Results for electron affinity, minimum direct gap and ionisation energy of films with (100) faces

The electron affinity, minimum direct gap and ionisation energy of 11 films with (100) faces were calculated with r2SCAN by means of the unnamed code. The values are reported in the table below.

| crystal | crystal structure | film | electron affinity (eV) | minimum direct gap (eV) | ionisation energy (eV) |
|---|---|---|---|---|---|
| InAgSe2(100) | P4/nmm | 7.8 Å | 4.98 | 0.62 | 5.17 |
| Sc4AlN5(100) | I4/m | 10.4 Å | 2.87 | 1.17 | 3.82 |
| Mg2AlAgS4(100) | I-42m | 8.5 Å | 4.53 | 2.09 | 6.48 |
| BeAg2SnS4(100) | I-4 | 5.6 Å | 3.50 | 2.40 | 5.82 |
| SrAlGaSe4(100) | P4/nbm | 15.3 Å | 3.86 | 2.55 | 6.34 |
| ThSO(100) | P4/nmm | 5.9 Å | 2.63 | 2.90 | 5.54 |
| Ba2ZrO4(100) | I4/mmm | 8.3 Å | 0.69 | 3.31 | 3.92 |
| LiLaTiO4(100) | P4/nmm | 7.5 Å | 1.95 | 3.43 | 5.35 |
| BaZrO3(100) | I4/mcm | 9.0 Å | 2.03 | 4.17 | 6.11 |
| Li2GeO3(100) | Cmc2_1 | 4.8 Å | 1.88 | 4.44 | 6.32 |
| SiO2(100) | rutile | 8.4 Å | 3.45 | 5.61 | 9.07 |

The values of the electron affinity extend from 0.69 eV, obtained for Ba2ZrO4(100), up to 4.98 eV, obtained for InAgSe2(100). As a rule, though not without exceptions, the crystals with the larger electron affinities are those with the smaller minimum direct gaps. An exception is provided by SiO2(100) and Ba2ZrO4(100). The electron affinity is larger for SiO2(100), at 3.45 eV compared with 0.69 eV, yet the minimum direct gap of SiO2(100) is larger, at 5.61 eV compared with 3.31 eV. Although BeAg2SnS4(100) and SiO2(100) hardly differ in the electron affinity, at 3.50 eV and 3.45 eV, a clear difference is seen in the minimum direct gap, at 2.40 eV and 5.61 eV.